# Calculated volume per atom, formation energy and density of crystals that contain nitrogen

This table covers 7 crystals that contain nitrogen. For each, it gives the volume per atom, formation energy and density, calculated with PBEsol in VASP.

| crystal | volume per atom (Å³) | formation energy (eV/atom) | density (g/cm³) |
|---|---|---|---|
| YSc4AlN6 (Pm) | 11.3 | -1.8274 | 4.6 |
| CoCN2 (P6_3/mmc) | 8.5 | 0.1748 | 4.8 |
| YScGa2N4 (Cmmm) | 11.4 | -0.9095 | 6.0 |
| Hf3Si3N8 (C2) | 11.5 | -1.3454 | 7.5 |
| Al4AsN3 (P3m1) | 13.3 | -0.9853 | 3.5 |
| Y2ScAlGa4N8 (P3m1) | 13.1 | -0.9769 | 5.1 |
| Nb2Ag2N3F3 (C2) | 12.7 | -1.2591 | 6.6 |

The formation energy does not follow the volume per atom in any clear way here.